Calculations with vdW-DF2 in VASP gave the shear modulus, mean nearest-neighbour distance and density listed here. The table holds 9 crystals of three elements.

| crystal | structure | shear modulus (GPa) | mean nearest-neighbour distance (Å) | density (g/cm³) |
|---|---|---|---|---|
| CSO | R3m | 3.88 | 1.3072 | 1.5 |
| LiBS2 | I-42d | 40.83 | 2.0855 | 2.2 |
| SeCO | R3m | 3.96 | 1.3632 | 2.4 |
| Si7GeC8 | F-43m | 180.47 | 1.9205 | 3.4 |
| Si7SnC8 | F-43m | 161.50 | 1.9320 | 3.7 |
| MnCoF6 | R-3 | 31.89 | 1.8912 | 3.8 |
| MnNiF6 | R-3 | 35.67 | 1.8848 | 3.9 |
| Si7PbC8 | F-43m | 150.05 | 1.9383 | 4.4 |
| Ti2CoW | P4/mmm | 55.16 | 2.6990 | 9.1 |

The shear modulus ranges from 3.88 GPa for CSO to 180.47 GPa for Si7GeC8. Shear modulus and mean nearest-neighbour distance tend to go together. Where the shear modulus is higher, the mean nearest-neighbour distance is usually larger too. The tendency does not hold for Si7GeC8 and LiBS2. The shear modulus is 180.47 GPa for Si7GeC8 and 40.83 GPa for LiBS2. The mean nearest-neighbour distance is 1.9205 Å for Si7GeC8 and 2.0855 Å for LiBS2, so smaller for Si7GeC8. The shear modulus falls down the group in Si7GeC8 180.47 GPa, Si7SnC8 161.50 GPa, Si7PbC8 150.05 GPa. There is no step where it rises.